**Crystals that contain silver: net spin moment per atom and degree of spin polarisation near the Fermi level**

The entries in the table are the net spin moment per atom and degree of spin polarisation near the Fermi level of 9 crystals that contain silver, computed with LAK in VASP 6.6.1. The geometries entering these calculations come from an earlier relaxation with PBEsol. The mean atomic mass in the table is not a result of the calculations but follows directly from the chemical formula.

```
crystal    structure  net moment per atom (μB)  mean atomic mass (u)  degree of spin polarisation (%)
FeAgO2          R-3m                     0.576                    49                                2
TbGaAg2      Heusler                     1.509                   111                               12
CoAg         WC type                     0.863                    83                               41
CoAg       NiAs type                     0.876                    83                               43
MnCoAg2O4      I-4m2                     0.952                    49                               45
CoAg            Cmmm                     0.947                    83                               49
CoCuAg          P3m1                     0.612                    77                               50
AlCo2Ag      Heusler                     0.649                    63                               52
K2MnAgF6       Fm-3m                     0.400                    35                              100
```

The net spin moment per atom ranges from 0.400 μB for K2MnAgF6 to 1.509 μB for TbGaAg2. There is a general tendency in the table for the net spin moment per atom to be larger when the mean atomic mass is higher. CoAg (WC type) and MnCoAg2O4 show that the rule can fail. The mean atomic mass is higher for CoAg (WC type) (83 u) than for MnCoAg2O4 (49 u), whereas the net spin moment per atom is smaller for CoAg (WC type) (0.863 μB) than for MnCoAg2O4 (0.952 μB).